Results for elastic constant C33 and elastic constant C12 of crystals of space group R-3

For 10 crystals of space group R-3, the elastic constant C33 and elastic constant C12 were calculated with PBEsol in VASP 6.6.1, and the results are collected in the following table.

```
crystal	C33 (GPa)	C12 (GPa)
LiNbCl6	37.24	5
LiAsF6	56.88	-1
CdPtF6	60.59	12
MgGeSe3	88.68	54
BaSnO3	123.13	103
MgSiS3	139.66	66
Sc2GaInO6	201.57	133
HfZnO3	223.28	171
Mg6WSO12	248.95	84
YAl3O6	320.18	98
```

At one end of the range lies YAl3O6, with an elastic constant C33 of 320.18 GPa, and at the other end lies LiNbCl6, with an elastic constant C33 of 37.24 GPa. A tendency is seen for the elastic constant C33 to increase with the elastic constant C12: crystals with a higher elastic constant C12 mostly show a higher elastic constant C33. The tendency does not hold for BaSnO3 and Mg6WSO12. Here BaSnO3 has the higher elastic constant C12 (103 GPa, against 84 GPa for Mg6WSO12), but its elastic constant C33, 123.13 GPa, is lower than the 248.95 GPa found for Mg6WSO12. A mean elastic constant C33 of 223.42 GPa is obtained for the 5 crystals that contain oxygen, as compared with 76.61 GPa for the others.